### Change in volume per atom and maximum gap near the Fermi level of point defects in crystals that contain tantalum

This file holds change in volume per atom and maximum gap near the Fermi level for 15 point defects in crystals that contain tantalum. The values come from r2SCAN calculations run in the unnamed code.

```
crystal,crystal structure,defect,change in volume (%),max. gap near the Fermi level (eV)
TaGaO4,P2/c,12.5% S,10.838,2.219
K3TaO8,I-42m,"Cs-doped, cell of 24 atoms",4.659,3.937
Ca2Ta2O7,Fd-3m,"Se-doped, cell of 44 atoms",3.500,2.077
Ba2LaTaO6,R-3,"S-doped, cell of 30 atoms",3.375,3.276
TaNbAl2O8,Pnc2,"Hf-doped, cell of 48 atoms",1.012,3.456
MgTa2O6,P4_2/mnm,"Sn-doped, cell of 36 atoms",0.776,3.613
LiTaO3,R3c,"Zn-doped, cell of 40 atoms",0.604,2.667
TaInO4,P2/c,3.12% H,0.463,3.552
YScTa2O8,P2,12.5% F,0.304,3.214
SrTa2O6,P4/mmm,"Nb-doped, cell of 36 atoms",0.059,2.491
YTaO4,P2/c,"Ru-doped, cell of 24 atoms",-0.044,1.229
ScTaO4,P2/c,12.5% Ir,-0.279,2.070
Y3TaO7,Cmcm,"Mo-doped, cell of 44 atoms",-0.348,1.715
Ta2NiO6,P4_2/mnm,"Al-doped, cell of 36 atoms",-1.217,1.818
Ta2O5,Pmmn,25% Cr,-3.675,0.987
```

Crystals with a larger maximum gap near the Fermi level mostly have a larger change in volume per atom as well. There are exceptions. TaInO4 with 3.12% H is an exception. Its maximum gap near the Fermi level is larger than that of TaGaO4 with 12.5% S (3.552 eV against 2.219 eV). Yet its change in volume per atom is smaller: 0.463 % against 10.838 %. TaGaO4 with 12.5% S has the largest change in volume per atom in the table, 10.838 %. Ta2O5 with 25% Cr has the smallest change in volume per atom, -3.675 %.